This entry collects the minimum direct gaps of 18 crystals that contain phosphorus. The values are results of HSE03 calculations performed with VASP 6.6.1. Before these calculations, the structures were relaxed with a different method, PBE. The mean atomic mass given in the table is determined by the composition alone and does not derive from the calculations.

| crystal | mean atomic mass (u) | minimum direct gap (eV) |
|---|---|---|
| In2TlP3 (I-4m2) | 87.82 | 0.4 |
| Na2InCuP2 (P-4m2) | 47.72 | 0.6 |
| In5As2P3 (I-4m2) | 81.69 | 0.6 |
| Ga3SbAsP (Imm2) | 72.80 | 0.7 |
| Ga3InAs3P (Pmm2) | 72.47 | 0.8 |
| Al10SbAsP8 (Pm) | 35.71 | 0.9 |
| BaZnPF (P4/nmm) | 63.17 | 1.1 |
| Ga4As3P (R3m) | 66.83 | 1.1 |
| Ga3B2P5 (R3m) | 38.57 | 1.5 |
| Al2TlP3 (I-4m2) | 58.54 | 1.6 |
| Ga3AsP2 (P3m1) | 57.67 | 1.7 |
| OsP2 (Pnnm) | 84.06 | 1.7 |
| GaAlP2 (Pmn2_1) | 39.66 | 2.1 |
| Al3In2P5 (R3m) | 46.55 | 2.3 |
| Al5As4P (R3m) | 46.56 | 2.5 |
| Al5As3P2 (R3m) | 42.16 | 2.7 |
| AlP (wurtzite) | 28.98 | 3.0 |
| BP (wurtzite) | 20.89 | 3.4 |

Taken as a whole, the table shows a smaller minimum direct gap for crystals whose mean atomic mass is higher. Compare OsP2 and Na2InCuP2: the mean atomic mass is higher for OsP2 (84.06 u against 47.72 u), whereas the minimum direct gap of OsP2 is larger (1.7 eV against 0.6 eV). This does not follow the tendency.